## Results for crystals that contain palladium: formation energy and volume per atom

The table below lists the formation energy and volume per atom of 15 crystals that contain palladium. All values were calculated with r2SCAN in VASP 6.6.1.

```
crystal       structure  formation energy (eV/atom)  volume per atom (Å³)
LiAgPdH2           Cmcm                       −0.20                 10.76
LiAg3Pd2H4         Amm2                       −0.06                 11.21
Pd3PtSi4           P4mm                       −0.49                 14.32
Co2Pd3Si10       I4/mmm                       −0.28                 14.37
PdIrSi2          Pmc2_1                       −0.67                 14.55
PdPtIr2Si4           Pm                       −0.73                 14.62
PdPtSi2          Pmn2_1                       −0.61                 14.95
In4Cu7Pd          P-3m1                       −0.05                 15.02
BaPd4O8            R-3m                       −0.89                 16.04
InAuPd2        P4_2/mmc                       −0.41                 16.82
Hf3Pd5           P4/mmm                       −0.82                 17.10
Y3Al3Ni2Pd          P-6                       −0.73                 18.64
ThPd               Pnma                       −0.79                 24.45
Rb2Pd3Se4          Fddd                       −0.84                 27.42
CsRbPdBr3Cl3         C2                       −1.36                 31.16
```

Across most of the table, the crystals with a larger volume per atom are the ones with a lower formation energy. Pd3PtSi4 and In4Cu7Pd are one counterexample. The volume per atom of In4Cu7Pd (15.02 Å³) is larger than that of Pd3PtSi4 (14.32 Å³), but the formation energy of In4Cu7Pd (−0.05 eV/atom) is higher than that of Pd3PtSi4 (−0.49 eV/atom). The largest volume per atom in the table belongs to CsRbPdBr3Cl3 (31.16 Å³), and the smallest to LiAgPdH2 (10.76 Å³).